# Point defects in crystals that contain magnesium: change in volume per atom and distance to the site's neighbours

We collect here the change in volume per atom and distance to the site's neighbours of 20 point defects in crystals that contain magnesium. PBE calculations in the unnamed plane-wave code provide every value.

```json
[
  {"crystal": "Mg2ZnO3", "crystal structure": "Immm", "defect": "16.7% As", "change in volume (%)": 32.4, "mean distance to neighbours (Å)": 2.767},
  {"crystal": "Mg2InSn", "crystal structure": "Cmmm", "defect": "12.5% Pb", "change in volume (%)": 3.6, "mean distance to neighbours (Å)": 3.333},
  {"crystal": "Mg2Zn3O5", "crystal structure": "R3m", "defect": "As-doped, cell of 40 atoms", "change in volume (%)": 3.6, "mean distance to neighbours (Å)": 2.318},
  {"crystal": "Mg2SiO4", "crystal structure": "spinel", "defect": "Sn-doped, cell of 56 atoms", "change in volume (%)": 2.6, "mean distance to neighbours (Å)": 1.972},
  {"crystal": "Mg3Zn2O5", "crystal structure": "Immm", "defect": "In-doped, cell of 50 atoms", "change in volume (%)": 2.5, "mean distance to neighbours (Å)": 2.215},
  {"crystal": "MgPd3", "crystal structure": "Cu3Au type", "defect": "11.1% Ce", "change in volume (%)": 1.7, "mean distance to neighbours (Å)": 2.869},
  {"crystal": "MgZnSeS", "crystal structure": "P3m1", "defect": "Sb-doped, cell of 48 atoms", "change in volume (%)": 1.7, "mean distance to neighbours (Å)": 2.616},
  {"crystal": "MgZn5O6", "crystal structure": "Cm", "defect": "20% Fe", "change in volume (%)": 0.7, "mean distance to neighbours (Å)": 1.993},
  {"crystal": "MgGeN2", "crystal structure": "R3m", "defect": "O-doped, cell of 64 atoms", "change in volume (%)": 0.6, "mean distance to neighbours (Å)": 1.855},
  {"crystal": "MgCd2SeS2", "crystal structure": "P3m1", "defect": "6.25% P", "change in volume (%)": 0.1, "mean distance to neighbours (Å)": 2.545},
  {"crystal": "MgGeP2", "crystal structure": "Pna2_1", "defect": "Ga-doped, cell of 32 atoms", "change in volume (%)": 0.1, "mean distance to neighbours (Å)": 2.376},
  {"crystal": "MgZnO2", "crystal structure": "P3m1", "defect": "Al-doped, cell of 48 atoms", "change in volume (%)": 0.0, "mean distance to neighbours (Å)": 1.813},
  {"crystal": "MgNi3C", "crystal structure": "Pm-3m", "defect": "N-doped, cell of 35 atoms", "change in volume (%)": 0.0, "mean distance to neighbours (Å)": 1.912},
  {"crystal": "Mg2AgPd", "crystal structure": "Cmmm", "defect": "Au-doped, +1.2% biaxial strain in the (110) plane, cell of 32 atoms", "change in volume (%)": -0.2, "mean distance to neighbours (Å)": 3.065},
  {"crystal": "La4MgS6O", "crystal structure": "P6_3mc", "defect": "Cu-doped, cell of 48 atoms", "change in volume (%)": -0.3, "mean distance to neighbours (Å)": 2.734},
  {"crystal": "MgZn2CdO4", "crystal structure": "Amm2", "defect": "25% Ag", "change in volume (%)": -0.3, "mean distance to neighbours (Å)": 2.235},
  {"crystal": "Li2MgBi", "crystal structure": "P4/mmm", "defect": "In-doped, cell of 32 atoms", "change in volume (%)": -0.6, "mean distance to neighbours (Å)": 3.106},
  {"crystal": "Li2Mg", "crystal structure": "Cmcm", "defect": "Sn-doped, cell of 36 atoms", "change in volume (%)": -1.3, "mean distance to neighbours (Å)": 3.099},
  {"crystal": "Mg2SiSnO6", "crystal structure": "R3", "defect": "Ti-doped, cell of 40 atoms", "change in volume (%)": -1.3, "mean distance to neighbours (Å)": 1.993},
  {"crystal": "MgHfSi2O7", "crystal structure": "C2", "defect": "Al-doped, cell of 44 atoms", "change in volume (%)": -1.6, "mean distance to neighbours (Å)": 1.987}
]
```

Of all entries, Mg2ZnO3 with 16.7% As shows the largest change in volume per atom (32.4 %), while Al-doped MgHfSi2O7 shows the smallest (-1.6 %). Knowing the distance to the site's neighbours of a crystal here tells little about its change in volume per atom. With almost equal distance to the site's neighbours (2.767 Å for Mg2ZnO3 with 16.7% As, 2.734 Å for Cu-doped La4MgS6O), the two crystals still reach quite different values of change in volume per atom, 32.4 % and -0.3 %.